The table below gives the ionisation energy, band gap and electron affinity of 9 films with (11-20) faces, as calculated with LDA in VASP. Before these calculations, the structures were relaxed with PBEsol.

```
crystal            crystal structure             film  ionisation energy (eV)  band gap (eV)  electron affinity (eV)
AlGa2In2P5(11-20)                R3m            7.9 Å                   5.559            1.2                     4.4
NaInSe2(11-20)                  R-3m            7.9 Å                   5.640            1.7                     3.9
SrCdF4(11-20)                   R-3m            4.0 Å                   7.454            4.4                     3.1
BaTlSiH(11-20)                  P3m1            9.0 Å                   3.948            0.4                     3.5
SiGe(11-20)                     R-3m  7.9 Å, H-capped                   4.697            1.1                     3.6
InBP2(11-20)                     R3m            7.3 Å                   5.212            0.5                     4.7
AlGaSbAs(11-20)                 P3m1            8.4 Å                   5.265            1.1                     4.2
GaSb(11-20)                 wurtzite            8.6 Å                   4.972            0.8                     4.1
ZrSiC2(11-20)                    R3m            9.9 Å                   3.905            0.7                     3.2
```

- The ionisation energy is highest for SrCdF4(11-20) (7.454 eV) and lowest for ZrSiC2(11-20) (3.905 eV).
- The ionisation energy and the band gap broadly rise together: the crystals with a higher ionisation energy mostly have a larger band gap.
- Against this tendency, InBP2(11-20) has a higher ionisation energy than SiGe(11-20) (5.212 eV against 4.697 eV) and still a smaller band gap (0.5 eV against 1.1 eV).
- A mean ionisation energy of 4.183 eV is found for the 3 crystals that contain silicon, compared with 5.684 eV for the rest.